## Results for crystals of space group P4/mmm that contain ruthenium: density and volume per atom

This table holds calculated density and volume per atom for 7 crystals of space group P4/mmm that contain ruthenium. The calculations used PBE and were run in the unnamed code. The mean atomic mass column is derived from the formulas, not from the calculations.

\begin{tabular}{lrrr}
\hline
crystal & density (g/cm³) & mean atomic mass (u) & volume per atom (Å³) \\
\hline
CoRu3Si4 & 8.02 & 59.31 & 12.28 \\
LiRu & 6.61 & 54.00 & 13.57 \\
AlRu5 & 10.62 & 88.72 & 13.87 \\
Al4Ru3 & 6.44 & 58.73 & 15.14 \\
NaRu & 6.11 & 62.03 & 16.86 \\
KRu & 5.72 & 70.08 & 20.36 \\
KRuP4 & 3.17 & 44.01 & 23.09 \\
\hline
\end{tabular}

- At the top of the volume per atom range is KRuP4 with 23.09 Å³, and at the bottom is CoRu3Si4 with 12.28 Å³.
- Crystals with a larger volume per atom mostly have a lower density.
- The tendency does not hold for AlRu5 and CoRu3Si4. With 13.87 Å³ against 12.28 Å³, AlRu5 has the larger volume per atom, but its density, 10.62 g/cm³, is higher than that of CoRu3Si4, 8.02 g/cm³.
- Although AlRu5 has the larger volume per atom, it is denser than CoRu3Si4. The reason is the mean atomic mass: 88.72 u for AlRu5 against 59.31 u for CoRu3Si4. Density is that mass divided by the volume per atom.
- Along LiRu 13.57 Å³, NaRu 16.86 Å³, KRu 20.36 Å³, where one element moves down its group, the volume per atom rises step by step.